The lattice parameter a and density in this table come from SevenNet-l3i5+D3(BJ) calculations in SevenNet and cover 8 crystals of space group P6_222. I took the mean atomic mass straight from the formula, not from the calculations.

```
crystal  mean atomic mass (u)  a (Å)  density (g/cm³)
CO2                     14.67  4.264            2.928
BeF2                    15.67  4.884            2.115
SiO2                    20.03  5.083            2.402
TiO2                    26.62  5.725            2.224
ZnF2                    34.46  6.027            2.481
GeO2                    34.88  5.389            3.499
SnO2                    50.24  6.045            3.594
HfO2                    70.16  6.191            4.702
```

Of all entries, HfO2 has the largest lattice parameter a, at 6.191 Å, and CO2 has the smallest, at 4.264 Å. Sorting by lattice parameter a puts the crystals roughly, but not exactly, in order of rising mean atomic mass. One exception is TiO2: its lattice parameter a is larger than that of GeO2 (5.725 Å against 5.389 Å), yet its mean atomic mass is lower (26.62 u against 34.88 u).